## Crystals of space group P-6m2: Debye temperature and density

The data set covers 13 crystals of space group P-6m2. For each of them the table gives the Debye temperature and density, calculated with PET-OMat-S in UPET.

| crystal | elastic Debye temperature (K) | density (g/cm³) |
|---|---|---|
| TaW2Mo2C5 | 633.8 | 12.43 |
| TiCo6Si5Ge | 632.1 | 6.57 |
| ZrTa4N5 | 573.1 | 13.14 |
| Ta7NbN8 | 533.0 | 14.18 |
| Co6NiIr | 434.4 | 11.02 |
| La2AlGaNi8 | 352.6 | 7.81 |
| Ni3Ge2 | 351.7 | 8.11 |
| Al2CuAg | 319.5 | 6.14 |
| NaSmNi4Si2 | 313.5 | 5.69 |
| InNi2Cu | 306.8 | 7.92 |
| Al9CdCoMo | 273.6 | 4.22 |
| BaYSiH | 242.0 | 4.20 |
| La7Sc | 120.3 | 5.91 |

Crystals with a higher density mostly have a higher Debye temperature as well. Compare Co6NiIr with TiCo6Si5Ge. With 11.02 g/cm³ against 6.57 g/cm³, Co6NiIr has a higher density, yet its Debye temperature of 434.4 K is lower than the 632.1 K of TiCo6Si5Ge. Ta7NbN8 is a further exception when compared with TaW2Mo2C5. Its density of 14.18 g/cm³ is higher than the 12.43 g/cm³ of TaW2Mo2C5, and still its Debye temperature of 533.0 K is lower than the 633.8 K of TaW2Mo2C5. Averaged over the 3 crystals that contain tantalum, the Debye temperature is 580.0 K. For the rest it is 334.6 K. The Debye temperature ranges from 120.3 K for La7Sc up to 633.8 K for TaW2Mo2C5. Calculations of this kind do not show whether all of these crystals can be made, and some of them exist only on paper.